This table gives calculated density, band gap and volume per atom for 14 crystals of space group Cm. The method is PBE+D3, and the calculations were done in CP2K. The mean atomic mass is not a calculated result. It follows from the chemical formula.

| crystal | mean atomic mass (u) | density (g/cm³) | band gap (eV) | volume per atom (Å³) |
|---|---|---|---|---|
| InSb3Te6 | 125 | 6.4 | 0.000 | 32.57 |
| Sb4Te3Se2S | 106 | 5.9 | 0.162 | 29.81 |
| Bi4TeSe3S2 | 126 | 7.2 | 0.286 | 29.11 |
| BiSbSe3 | 114 | 6.6 | 0.185 | 28.44 |
| Al3InSb2AsP | 68 | 4.2 | 0.757 | 26.95 |
| Ge7Sn | 78 | 5.1 | 0.000 | 25.39 |
| Al2InAs2P | 58 | 4.0 | 1.269 | 23.97 |
| Al4SbAs2P | 51 | 3.6 | 0.913 | 23.92 |
| Al2GaAs2P | 51 | 3.8 | 1.518 | 22.34 |
| Zn4Se3S | 66 | 5.0 | 1.443 | 22.02 |
| Ga4In2As3N3 | 65 | 5.8 | 0.000 | 18.39 |
| AlBP2 | 25 | 2.6 | 0.643 | 15.78 |
| GaInO3 | 47 | 6.2 | 1.009 | 12.45 |
| Al4GaInN6 | 31 | 4.5 | 2.388 | 11.52 |

InSb3Te6 has the largest volume per atom in the table, 32.57 Å³. The smallest volume per atom belongs to Al4GaInN6, at 11.52 Å³. As a rule here, the volume per atom is larger in crystals whose mean atomic mass is higher. Compare Ga4In2As3N3 with Al4SbAs2P. With 65 u against 51 u, Ga4In2As3N3 has the higher mean atomic mass. Its volume per atom, however, is smaller, at 18.39 Å³ against 23.92 Å³. Taken as a group, the 4 crystals that contain gallium have a mean volume per atom of 16.18 Å³. The remaining crystals have a mean of 25.80 Å³.